The table below lists the surface energy and mean nearest-neighbour distance of 6 films that contain molybdenum. All values were calculated with PBEsol in VASP.

```
crystal	crystal structure	film	surface energy (J/m²)	mean nearest-neighbour distance (Å)
W3Mo2(010)	Fmmm	8.9 Å	3.369	2.66
WMoSi2Ge2(110)	C2/m	6.0 Å	2.145	2.55
AlMoB(001)	Cmcm	7.7 Å	3.059	2.14
NaMoO2(11-20)	R-3m	7.1 Å	1.292	2.11
TiMoN2(11-20)	P-6m2	8.5 Å	2.908	2.06
MoSiO4(100)	Cmmm	12.7 Å	1.220	1.82
```

Of all crystals in the table, W3Mo2(010) has the largest mean nearest-neighbour distance, at 2.66 Å. The smallest mean nearest-neighbour distance belongs to MoSiO4(100), at 1.82 Å. The surface energy broadly follows the mean nearest-neighbour distance.

One exception is WMoSi2Ge2(110). Its mean nearest-neighbour distance of 2.55 Å exceeds the 2.14 Å of AlMoB(001), but its surface energy (2.145 J/m²) is lower than that of AlMoB(001) (3.059 J/m²). With a mean nearest-neighbour distance of 2.14 Å, AlMoB(001) is close to NaMoO2(11-20) at 2.11 Å. Its surface energy of 3.059 J/m², however, lies well apart from the 1.292 J/m² of NaMoO2(11-20).